### A table of mean nearest-neighbour distance and density for crystals of space group P4/mmm

I ran r2SCAN calculations in the unnamed plane-wave code for 17 crystals of space group P4/mmm, and the table below gives the mean nearest-neighbour distance and density that came out of them. The column with the mean atomic mass needs no calculation, as it is fixed by the formula.

| crystal | mean nearest-neighbour distance (Å) | density (g/cm³) | mean atomic mass (u) |
|---|---|---|---|
| Al2Pt9Ge | 2.7405 | 17.53 | 156.86 |
| CdPbTe2 | 3.1505 | 7.57 | 143.70 |
| CsPbI2Br | 3.3235 | 4.68 | 134.76 |
| Ta5CoMo4 | 2.7504 | 13.85 | 134.75 |
| AgSb | 3.1405 | 8.45 | 114.81 |
| ZnCd3Pb2Se6 | 2.7686 | 7.25 | 107.57 |
| YBi2BrO4 | 2.4062 | 7.76 | 81.35 |
| Sc5NiAg4 | 2.8947 | 6.23 | 71.50 |
| ZrNbPb2O6 | 2.2069 | 8.30 | 69.45 |
| Si2GeSn | 2.6977 | 5.12 | 61.88 |
| AlNi2Ge | 2.4950 | 7.56 | 54.25 |
| Sr2ZrHfO6 | 2.2332 | 6.36 | 54.09 |
| NbAl3Ni2 | 2.5343 | 6.05 | 48.54 |
| Ba2SrTi3O9 | 2.1358 | 5.77 | 43.32 |
| CaMgTi2P4 | 2.6040 | 3.28 | 35.50 |
| KSrTi2O6 | 2.1164 | 4.40 | 31.84 |
| Na2Si2O5 | 1.8656 | 3.52 | 20.24 |

The mean atomic mass follows the mean nearest-neighbour distance fairly well, in the sense that crystals whose mean nearest-neighbour distance is larger mostly have a higher mean atomic mass too. Not every pair fits, though. CaMgTi2P4 has a mean nearest-neighbour distance of 2.6040 Å and ZrNbPb2O6 one of 2.2069 Å, so CaMgTi2P4 is the one with the larger mean nearest-neighbour distance, and still its mean atomic mass of 35.50 u is lower than the 69.45 u of ZrNbPb2O6. The same happens with AgSb and Al2Pt9Ge. At 3.1405 Å, AgSb has a larger mean nearest-neighbour distance than Al2Pt9Ge (2.7405 Å), but its mean atomic mass (114.81 u) is still lower than that of Al2Pt9Ge (156.86 u). The mean nearest-neighbour distance ranges from 1.8656 Å for Na2Si2O5 up to 3.3235 Å for CsPbI2Br. A similar mean nearest-neighbour distance does not guarantee a similar mean atomic mass: Al2Pt9Ge and Si2GeSn have mean nearest-neighbour distances of 2.7405 Å and 2.6977 Å but mean atomic masses of 156.86 u and 61.88 u. It is worth remembering that some of these crystals exist only on paper, and calculations of this kind don't show whether all of them can be made.